## Fermi velocity and density of states near the Fermi level for a set of crystals that contain oxygen

For 6 crystals that contain oxygen, the Fermi velocity and density of states near the Fermi level given below were obtained from PBE+U calculations carried out in VASP 6.6.1. Prior to these calculations, all structures were relaxed with PBEsol. No calculation is needed for the mean atomic mass, which follows from the composition given by the formula.

```
crystal,structure,mean Fermi velocity (×10⁵ m/s),DOS within 0.2 eV of the Fermi level (states/eV per atom),mean atomic mass (u)
Ti2CO,R-3m,5.0,0.39,30.9
CaCuO2,P4/mmm,7.0,0.17,33.9
Cr2SeO,R-3m,3.1,0.36,49.7
Mn2SeO,R-3m,4.3,0.17,51.2
Fe2SeO,R-3m,2.1,0.63,51.7
Cd2SeO,R-3m,3.4,0.16,79.9
```

The Fermi velocity ranges from 2.1 ×10⁵ m/s for Fe2SeO to 7.0 ×10⁵ m/s for CaCuO2. A higher Fermi velocity is, for most entries, accompanied by a lower mean atomic mass. CaCuO2 and Ti2CO run counter to this tendency. With 7.0 ×10⁵ m/s, CaCuO2 has a higher Fermi velocity than Ti2CO with 5.0 ×10⁵ m/s, but a higher mean atomic mass: 33.9 u compared with 30.9 u.